For this table I ran Quantum ESPRESSO 7.5 with PBE on 14 point defects in crystals that contain silicon and took their change in volume per atom and distance to the site's neighbours from the output.

| crystal | crystal structure | defect | change in volume (%) | mean distance to neighbours (Å) |
|---|---|---|---|---|
| Si2GeC | P3m1 | 12.5% B | 0.686 | 2.063 |
| Si7Ge3C4 | R3m | 25% P | 11.398 | 2.284 |
| NiSi2 | fluorite | Sb-doped, cell of 24 atoms | 4.391 | 2.489 |
| Si | diamond | B-doped, cell of 32 atoms | -2.935 | 2.072 |
| Si4Ge3C | P-43m | As-doped, cell of 32 atoms | 0.041 | 2.428 |
| HfSiO4 | Cmmm | 25% Cl | 28.670 | 2.657 |
| RuSi | P2_13 | 25% Fe | -3.823 | 2.662 |
| Ti2Si3Ge | C2 | 8.33% As | 0.723 | 2.747 |
| Si5SnC6 | P3m1 | 16.7% P | 21.610 | 2.184 |
| Si5Ge3 | Pm | 20% As | 2.834 | 2.504 |
| Si11Ge | P-4m2 | 4.55% B | -3.768 | 2.082 |
| TiNbSi4 | F222 | 25% Zr | 1.972 | 2.906 |
| NbNiSi | half-Heusler | Ti-doped, cell of 24 atoms | -0.680 | 2.362 |
| Si4Ge | R-3m | 12.5% As | 2.285 | 2.485 |

Of all the crystals here, HfSiO4 with 25% Cl has the largest change in volume per atom, 28.670 %, and RuSi with 25% Fe the smallest change in volume per atom, -3.823 %. As far as I can tell, knowing the change in volume per atom of a crystal in this set tells you little about its distance to the site's neighbours. The distance to the site's neighbours of RuSi with 25% Fe is 2.662 Å and that of Si11Ge with 4.55% B is 2.082 Å, even though their changes in volume per atom are nearly equal (-3.823 % and -3.768 %).